## Elastic constant C44, Debye temperature, mean nearest-neighbour distance and elastic constant C33 for a set of crystals of three elements

The elastic constant C44, Debye temperature, mean nearest-neighbour distance and elastic constant C33 listed here for 7 crystals of three elements are calculated values (PET-OMAD-S, UPET).

```
crystal,C44 (GPa),elastic Debye temperature (K),mean nearest-neighbour distance (Å),C33 (GPa)
Ba2SbCl (R-3m),16.31,163.0,3.374,25
LiAlS2 (I-42d),32.57,396.5,2.299,64
Si3Pb3N8 (P-6),49.02,410.7,1.855,288
Ta2NbN3 (P-6),194.26,546.7,2.077,603
Ta2CS (R-3m),66.14,327.8,2.286,283
NaGaS2 (I-42d),20.43,259.2,2.401,30
Ga2PN (P-4m2),79.04,480.5,2.096,166
```

No crystal in the table exceeds Ta2NbN3 in elastic constant C33 (603 GPa), and none falls below Ba2SbCl (25 GPa). A higher elastic constant C33 generally goes with a smaller mean nearest-neighbour distance here, though not in every case. Not every pair fits. Although the elastic constant C33 of Ta2NbN3 is higher than that of Si3Pb3N8 (603 GPa, 288 GPa), its mean nearest-neighbour distance, 2.077 Å, is larger than the 1.855 Å of Si3Pb3N8. Averaged over the 3 crystals that contain nitrogen, the elastic constant C33 is 352 GPa, against 100 GPa for the rest.